**Computed outward shift of the neighbours, density of states near the Fermi level and maximum shift of a host atom for a set of point defects in crystals that contain aluminium**

This section turns to 8 point defects in crystals that contain aluminium, whose outward shift of the neighbours, density of states near the Fermi level and maximum shift of a host atom were computed with PBEsol as implemented in VASP and are listed in the table that follows.

<table>
<tr><th>crystal</th><th>crystal structure</th><th>defect</th><th>mean outward shift of neighbours (Å)</th><th>DOS within 0.4 eV of the Fermi level (states/eV per atom)</th><th>max. shift of a host atom (Å)</th></tr>
<tr><td>Sr11Al4In3</td><td>Fm-3m</td><td>Sr vacancy (14-fold site), cell of 35 atoms</td><td>0.0</td><td>0.7</td><td>0.207</td></tr>
<tr><td>TiTaAl4</td><td>Amm2</td><td>Ti vacancy, cell of 35 atoms</td><td>0.0</td><td>0.4</td><td>0.057</td></tr>
<tr><td>Al6Ag</td><td>C2/m</td><td>Ag vacancy, cell of 27 atoms</td><td>−0.1</td><td>0.4</td><td>0.080</td></tr>
<tr><td>AlInSbN</td><td>R3m</td><td>In vacancy, cell of 27 atoms</td><td>0.5</td><td>0.2</td><td>0.517</td></tr>
<tr><td>AlPt</td><td>P2_13</td><td>Al-on-Pt antisite, cell of 32 atoms</td><td>0.1</td><td>0.2</td><td>0.137</td></tr>
<tr><td>Al3S4</td><td>Fd-3m</td><td>Al vacancy (6-fold site), cell of 55 atoms</td><td>0.0</td><td>0.2</td><td>0.136</td></tr>
<tr><td>Al4Cd</td><td>R-3m</td><td>Cd vacancy, cell of 34 atoms</td><td>−0.1</td><td>0.4</td><td>0.086</td></tr>
<tr><td>Ta3Al5</td><td>Pmmm</td><td>Al vacancy (site 1 of 4), cell of 31 atoms</td><td>0.0</td><td>0.5</td><td>0.110</td></tr>
</table>

Of all the crystals listed, the In vacancy in AlInSbN shows the largest maximum shift of a host atom (0.517 Å), while the smallest maximum shift of a host atom belongs to the Ti vacancy in TiTaAl4 (0.057 Å). In most cases, a crystal whose maximum shift of a host atom is larger than that of another also has the larger outward shift of the neighbours of the two, though some pairs depart from this pattern. The comparison between the Cd vacancy in Al4Cd and the Ti vacancy in TiTaAl4 does not fit this picture. The maximum shift of a host atom of the Cd vacancy in Al4Cd is 0.086 Å, larger than the 0.057 Å of the Ti vacancy in TiTaAl4, but the outward shift of the neighbours of the Cd vacancy in Al4Cd is smaller, at −0.1 Å compared with 0.0 Å.